Calculations with PET-OMat-S in UPET gave the mean nearest-neighbour distance and surface energy of 12 films with (100) faces. The table shows the results.

\begin{tabular}{lrrrr}
\hline
crystal & crystal structure & film & mean nearest-neighbour distance (Å) & surface energy (J/m²) \\
\hline
TaTe4(100) & P4/mcc & 19.8 Å & 2.8895 & 0.02 \\
Sn(100) & I4\_1/amd & 8.9 Å & 3.1252 & 0.36 \\
BaSi(100) & Cmcm & 12.3 Å & 2.9302 & 0.62 \\
CaPd2As2(100) & I4/mmm & 8.6 Å & 2.6104 & 0.66 \\
BaMg2Ge2(100) & I4/mmm & 6.9 Å & 2.8100 & 0.77 \\
LiLaVO4(100) & P4/nmm & 5.7 Å & 1.9953 & 0.85 \\
GaNi2As(100) & Pmn2\_1 & 6.9 Å & 2.3421 & 1.21 \\
NiSi(100) & Pmmn & 8.9 Å & 2.3172 & 1.61 \\
Nb3V(100) & Pmma & 8.0 Å & 2.6309 & 2.15 \\
Fe5Ni2(100) & C2/m & 8.2 Å & 2.4486 & 2.32 \\
Be3Ni(100) & I4/mmm & 6.3 Å & 2.1736 & 2.33 \\
MnMo(100) & Cmmm & 7.8 Å & 2.5195 & 2.75 \\
\hline
\end{tabular}

In this table, the mean nearest-neighbour distance of Sn(100) is the largest, at 3.1252 Å. That of LiLaVO4(100) is the smallest, at 1.9953 Å. The mean nearest-neighbour distance tends to fall as the surface energy rises. When the surface energy is higher, the mean nearest-neighbour distance is mostly smaller. MnMo(100) and LiLaVO4(100) go against this trend. MnMo(100) has the higher surface energy of the two, 2.75 J/m² against 0.85 J/m². Yet its mean nearest-neighbour distance is larger: 2.5195 Å against 1.9953 Å.